Point defects in crystals that contain molybdenum and their calculated gap between filled and empty levels and maximum atomic spin moment

Calculations with HSE06, carried out in the unnamed plane-wave code, provide the gap between filled and empty levels and maximum atomic spin moment of the 10 point defects in crystals that contain molybdenum listed in the table below. The calculations were performed on crystal structures that had first been relaxed with r2SCAN.

| crystal | crystal structure | defect | gap between filled and empty levels (eV) | max. spin moment of an atom (μB) |
|---|---|---|---|---|
| NiMoO4 | P2/c | Fe-doped, cell of 24 atoms | 0.87 | 3.51 |
| CoMoTeO6 | – | Mo vacancy, sheet, cell of 35 atoms | 2.96 | 2.72 |
| MoBiF6 | R-3 | Mo-on-Bi antisite, cell of 32 atoms | 3.30 | 2.08 |
| Na2MoO4 | spinel | Mo vacancy, cell of 27 atoms | 3.02 | 1.39 |
| Sr2ZnMoO6 | I4/m | Sr vacancy, cell of 29 atoms | 0.94 | 0.67 |
| Ba2CaMoO6 | I4/m | O vacancy (6-fold site), cell of 29 atoms | 0.00 | 0.50 |
| Ba3MoO6 | C2/m | Lu-doped, cell of 40 atoms | 0.03 | 0.31 |
| CaMoO4 | I4_1/a | V-doped, cell of 48 atoms | 0.64 | 0.25 |
| ZnMoO4 | – | Li-doped, sheet, cell of 36 atoms | 0.26 | 0.24 |
| SrMoO4 | I4_1/a | K-doped, cell of 48 atoms | 0.00 | 0.10 |

On the whole, the gap between filled and empty levels is larger where the maximum atomic spin moment is larger. Fe-doped NiMoO4 departs from this tendency: its maximum atomic spin moment is larger than that of the Mo vacancy in Na2MoO4 (3.51 μB against 1.39 μB), yet its gap between filled and empty levels is smaller (0.87 eV against 3.02 eV).